Using Elk with LDA, the densities of states near the Fermi level of 10 crystals that contain tin were calculated, and they are listed in the following table. All structures used here had first been relaxed with r2SCAN. The mean atomic mass was not calculated with the method above. It follows from the chemical formula.

| crystal | DOS within 0.2 eV of the Fermi level (states/eV per atom) | mean atomic mass (u) |
|---|---|---|
| SnSe (P4_2/mmc) | 0.60 | 98.84 |
| ScPd2Sn (Heusler) | 0.50 | 94.13 |
| Ti2SnC (P6_3/mmc) | 0.48 | 56.61 |
| AgPd2Sn (P4/mmm) | 0.46 | 109.86 |
| GeSn (C2/m) | 0.44 | 95.67 |
| Cu2PdSn (P2_1/m) | 0.36 | 88.06 |
| CdSnS2 (P4/mmm) | 0.19 | 73.81 |
| Mg2Sn (antifluorite) | 0.09 | 55.77 |
| GeSn (zinc blende) | 0.06 | 95.67 |
| GeSn (wurtzite) | 0.05 | 95.67 |

No clear connection between the density of states near the Fermi level and the mean atomic mass can be seen in this table.